For this part of the report we calculated the lattice parameter a, product of resistivity and mean free path and maximum zone-centre phonon frequency without LO shift of 20 crystals of the Cu3Au type using PBEsol in the unnamed code, and the results are collected in the table.

```
crystal  a (Å)  resistivity × mean free path (×10⁻¹⁶ Ω m²)  max. phonon at Γ, no LO shift (cm⁻¹)
TiNi3     3.56                                      33.617                                 280.1
TiPt3     3.90                                      33.411                                 177.1
TiPd3     3.87                                      31.706                                 219.8
Ni3Si     3.46                                      24.234                                 337.1
LaPd3     4.15                                      18.622                                 158.8
Al3Rh     3.84                                      12.317                                 369.5
LuPd3     4.02                                      12.016                                 183.1
LaZn3     4.38                                      11.325                                 153.8
YIn3      4.57                                      10.772                                 166.3
Cu3Au     3.71                                       9.493                                 224.3
Au3Pd     4.03                                       9.455                                 174.4
NbRh3     3.85                                       9.379                                 220.3
TiZn3     3.85                                       9.002                                 265.4
ScGa3     4.05                                       8.806                                 254.8
TaPt3     3.95                                       8.178                                 161.9
AgW3      3.97                                       8.152                                 214.1
Cu3Pd     3.65                                       7.986                                 250.2
HfIr3     3.92                                       7.699                                 178.9
NiMo3     3.83                                       5.902                                 268.1
NbW3      4.04                                       4.595                                 227.0
```

In this table we could not see any clear relation between the product of resistivity and mean free path and the lattice parameter a. For the 4 crystals in the table that contain titanium, the mean product of resistivity and mean free path comes to 26.934 ×10⁻¹⁶ Ω m². For all the others it is 10.558 ×10⁻¹⁶ Ω m².

In TiNi3 33.617 ×10⁻¹⁶ Ω m², TiPd3 31.706 ×10⁻¹⁶ Ω m², TiPt3 33.411 ×10⁻¹⁶ Ω m², only one element is replaced, each time by the one below it in the same group, yet the product of resistivity and mean free path shows no steady trend. Looking at the product of resistivity and mean free path, the two ends are TiNi3 (33.617 ×10⁻¹⁶ Ω m²) and NbW3 (4.595 ×10⁻¹⁶ Ω m²).